## Table of mean nearest-neighbour distance and band gap for single layers

Below are 9 single layers. For each, the mean nearest-neighbour distance and band gap were calculated. The calculations used PBEsol in VASP 6.6.1.

| crystal | mean nearest-neighbour distance (Å) | band gap (eV) |
|---|---|---|
| Ga4Te3Se | 2.52 | 1.34 |
| TiMoTeSe3 | 2.55 | 0.00 |
| Mo4Te5Se2S | 2.55 | 1.25 |
| VSbAs2Cl2 | 2.63 | 0.00 |
| TaSn3Se8 | 2.64 | 0.00 |
| ZrSnTeSeS2 | 2.64 | 0.00 |
| TaMoTe3Se | 2.65 | 0.00 |
| HfTaTe2Se2 | 2.67 | 0.00 |
| Ge2Sn2Te5Se3 | 2.70 | 0.00 |

Ge2Sn2Te5Se3 has the largest mean nearest-neighbour distance in the table, at 2.70 Å. Ga4Te3Se has the smallest, at 2.52 Å. The band gap tends to fall as the mean nearest-neighbour distance rises. It is mostly smaller where the mean nearest-neighbour distance is larger.